### Crystals of three elements: volume per atom and density

13 crystals of three elements are listed below with their volume per atom and density. All values were calculated with MACE-MPA-0+D3(BJ) in MACE.

| crystal | structure | volume per atom (Å³) | density (g/cm³) |
|---|---|---|---|
| WMoSe6 | Pmma | 32.6 | 4.80 |
| Sb2TeSe2 | R-3m | 27.9 | 6.30 |
| YNiBi | half-Heusler | 22.2 | 8.90 |
| LiInS2 | R-3m | 18.1 | 4.26 |
| Mg3SeS2 | P-3m1 | 17.9 | 3.33 |
| SiGeO4 | P6_3 | 16.7 | 2.73 |
| BaSrO4 | Cmmm | 15.9 | 5.03 |
| Cu2SO4 | P2/c | 13.2 | 4.00 |
| Ce2ZrO6 | P-3m1 | 12.6 | 6.83 |
| MgZnO2 | Cm | 12.0 | 4.22 |
| Zr3HfO8 | P-4m2 | 11.4 | 7.03 |
| ZrHf3O8 | Amm2 | 11.2 | 9.34 |
| Al5InN6 | R32 | 10.6 | 4.37 |

Range of the volume per atom: from 10.6 Å³ for Al5InN6 to 32.6 Å³ for WMoSe6. Sorting by the density gives no recognizable order in the volume per atom. Mean atomic mass in u, divided by volume per atom in Å³, multiplied by 1.6605, gives the density in g/cm³. Of the listed crystals, 3 contain selenium. Their mean volume per atom is 26.1 Å³, against 14.4 Å³ for the remainder.